Calculated values of density, band gap and effective hole mass for crystals that contain zirconium

The density, band gap and effective hole mass of 16 crystals that contain zirconium are listed in the table below. All values were calculated with r2SCAN+rVV10 in the unnamed code.

\begin{tabular}{lrrr}
\hline
crystal & density (g/cm³) & band gap (eV) & hole mass (mₑ) \\
\hline
ZrHfSe6 (P-1) & 6.47 & 0.57 & 0.56 \\
ZrTiCo2Sb2 (P-4m2) & 7.90 & 1.12 & 1.11 \\
ZrTiCo2As2 (P-4m2) & 7.38 & 1.25 & 1.06 \\
ZrTiCo2P2 (P-4m2) & 6.23 & 1.28 & 1.05 \\
MgZrGe2O5 (P3m1) & 4.16 & 1.30 & 4.27 \\
Zr2SnPbO6 (Pmm2) & 6.99 & 1.84 & 0.58 \\
Zr2Pb3O7 (I4/mmm) & 8.45 & 2.42 & 0.55 \\
ZrTi2Pb3O9 (P-3m1) & 8.19 & 2.44 & 0.50 \\
ZrTiPb2O6 (I4/m) & 8.28 & 2.44 & 0.66 \\
La2ZrPbO6 (R-3) & 6.93 & 2.56 & 0.87 \\
ZrSn2Pb3O9 (Pmm2) & 8.73 & 2.57 & 0.75 \\
Zr3SnPb2O9 (P-3m1) & 7.34 & 2.58 & 0.51 \\
ZrHf2Pb3O9 (P-3m1) & 9.53 & 2.87 & 0.51 \\
Zr2SiSnO8 (Cmm2) & 5.64 & 3.33 & 2.01 \\
SrCaZr2O6 (Cmmm) & 5.00 & 3.83 & 1.27 \\
Sr2ZrHfO6 (Fm-3m) & 6.41 & 4.11 & 1.28 \\
\hline
\end{tabular}

Across the table, a higher density mostly coincides with a smaller effective hole mass. The tendency does not hold for ZrSn2Pb3O9 and Zr3SnPb2O9. With a density of 8.73 g/cm³, ZrSn2Pb3O9 exceeds Zr3SnPb2O9 (7.34 g/cm³), but its effective hole mass, 0.75 mₑ, is larger than that of Zr3SnPb2O9, 0.51 mₑ. In the comparison of ZrTiCo2Sb2 with ZrHfSe6, a similar deviation is observed. The higher density is found for ZrTiCo2Sb2, with 7.90 g/cm³ against 6.47 g/cm³, while the effective hole mass of ZrTiCo2Sb2, 1.11 mₑ, is larger than the 0.56 mₑ calculated for ZrHfSe6. When the table is divided into the 8 crystals that contain lead and the others, mean effective hole masses of 0.62 mₑ and 1.58 mₑ are found, respectively. The largest effective hole mass in the table is found for MgZrGe2O5 (4.27 mₑ), and the smallest effective hole mass for ZrTi2Pb3O9 (0.50 mₑ). A steady rise in the effective hole mass is observed when a single element is replaced by its heavier group homologues (ZrTiCo2P2 1.05 mₑ, ZrTiCo2As2 1.06 mₑ, ZrTiCo2Sb2 1.11 mₑ).